# Results for the mean nearest-neighbour distance and minimum direct gap of crystals that contain lead

For 10 crystals that contain lead, the mean nearest-neighbour distance and minimum direct gap were computed at the PBE level with GPAW. The values are given in the table. The mean atomic mass in the table was obtained directly from the formula and not from the calculations.

```
crystal,mean nearest-neighbour distance (Å),minimum direct gap (eV),mean atomic mass (u)
SiGe2PbO8 (C2),1.75,1.709,42.4
CsSnPbBr5 (Fmmm),3.00,2.698,107.3
Li8PbO6 (R-3),1.97,2.514,23.9
ZnHg2Pb3Te6 (P3m1),2.91,0.326,154.5
PbS (P6_3mc),2.85,1.083,119.6
Pb3TeSe2 (I4/mmm),3.10,0.366,151.2
Cs2SnPbI6 (P4/m),3.35,1.015,135.3
Mg3Pb3Se4S2 (P4mm),2.73,1.009,89.5
CaHfTiPbO6 (I-4),2.11,2.665,57.0
HgPb2TeO6 (Fm-3m),2.18,0.244,83.9
```

In general, a larger mean nearest-neighbour distance went together with a higher mean atomic mass, although not in every case. The comparison of Cs2SnPbI6 with ZnHg2Pb3Te6 ran counter to this: a mean nearest-neighbour distance of 3.35 Å against 2.91 Å came with a mean atomic mass of 135.3 u against 154.5 u, so the mean atomic mass of Cs2SnPbI6 was lower.